### Comparison of silicon vacancies by calculated maximum shift of a host atom and outward shift of the neighbours

The table reports maximum shift of a host atom and outward shift of the neighbours for 16 silicon vacancies. These values were not measured but calculated, with MACE-MPA-0 in MACE.

| crystal | crystal structure | defect | max. shift of a host atom (Å) | mean outward shift of neighbours (Å) |
|---|---|---|---|---|
| Si4Ge3 | R3m | Si vacancy (site 5 of 8), cell of 41 atoms | 1.788 | -0.538 |
| TiSi2O6 | C222 | Si vacancy, cell of 35 atoms | 1.167 | -0.295 |
| LaNbSi2O8 | I-4m2 | Si vacancy (site 2 of 2), cell of 35 atoms | 0.488 | -0.199 |
| Ta3NbSiC3 | Immm | Si vacancy, cell of 31 atoms | 0.135 | -0.109 |
| W2MoSi5Ge | Cm | Si vacancy (next to 3 Ge, 1 Mo, 2 Si and 4 W), cell of 26 atoms | 0.181 | -0.023 |
| Sc2AlSi2 | P4/mbm | Si vacancy, cell of 29 atoms | 0.080 | -0.023 |
| TiTaSi4 | Amm2 | Si vacancy (site 3 of 4), cell of 29 atoms | 0.179 | -0.022 |
| W4MoSi10 | Immm | Si vacancy (next to 1 Mo, 5 Si and 4 W), cell of 29 atoms | 0.090 | -0.022 |
| CoNiSi4 | P4/mmm | Si vacancy, cell of 23 atoms | 0.081 | -0.013 |
| MnSiO4 | Cmmm | Si vacancy, cell of 35 atoms | 0.173 | 0.120 |
| Si5Ge | P3m1 | Si vacancy (site 9 of 10), cell of 47 atoms | 0.766 | 0.142 |
| Si2Ge | P3m1 | Si vacancy (site 6 of 8), cell of 47 atoms | 0.836 | 0.183 |
| Si4SnC5 | I-4 | Si vacancy, cell of 29 atoms | 0.237 | 0.217 |
| Si2Ge3C3 | P3m1 | Si vacancy (site 2 of 2), cell of 31 atoms | 0.416 | 0.250 |
| Si4GeC | P3m1 | Si vacancy (site 3 of 4), cell of 23 atoms | 0.462 | 0.340 |
| Si3N4 | P31c | Si vacancy (site 1 of 2), cell of 27 atoms | 1.052 | 0.400 |

A clear correlation between maximum shift of a host atom and outward shift of the neighbours is not found in the present data. The largest outward shift of the neighbours in the table is found for the Si vacancy in Si3N4 (0.400 Å), and the smallest outward shift of the neighbours for the Si vacancy in Si4Ge3 (-0.538 Å).